### Calculated Fermi velocity, density and volume per atom for crystals that contain titanium

For 14 crystals that contain titanium, the Fermi velocity, density and volume per atom were obtained from WC calculations carried out in SIESTA 5.4.2, and the results are compiled below.

| crystal | mean Fermi velocity (×10⁵ m/s) | density (g/cm³) | volume per atom (Å³) |
|---|---|---|---|
| TiWCN (R3m) | 6.2 | 10.687 | 10.011 |
| HfTiCN (P3m1) | 4.1 | 9.614 | 10.898 |
| TiFe (CsCl type) | 4.6 | 6.905 | 12.470 |
| TiNiSi2 (P4/mmm) | 4.3 | 5.408 | 12.491 |
| TiNi (CsCl type) | 3.5 | 6.800 | 13.011 |
| ZrTiSiN (R3m) | 4.7 | 5.401 | 13.926 |
| TiPd3 (Cu3Au type) | 2.5 | 10.512 | 14.498 |
| TiS (NiAs type) | 2.8 | 4.575 | 14.504 |
| Ti2Co (antifluorite) | 2.9 | 5.465 | 15.665 |
| Ti2AlMo (P4/mmm) | 3.5 | 5.720 | 15.871 |
| TiAl (P4/mmm) | 3.6 | 3.900 | 15.935 |
| Ti3Zn (Pmm2) | 1.5 | 5.442 | 15.941 |
| TiAgS2 (P-3m1) | 3.3 | 5.413 | 16.861 |
| TiAg (CsCl type) | 3.0 | 7.615 | 16.980 |

In most cases, the Fermi velocity is lower where the volume per atom is larger. An exception is provided by TiAl and TiPd3: TiAl has the larger volume per atom (15.935 Å³ against 14.498 Å³), yet its Fermi velocity is higher (3.6 ×10⁵ m/s against 2.5 ×10⁵ m/s). Among the crystals listed, TiWCN exhibits the highest Fermi velocity, at 6.2 ×10⁵ m/s, while Ti3Zn exhibits the lowest, at 1.5 ×10⁵ m/s.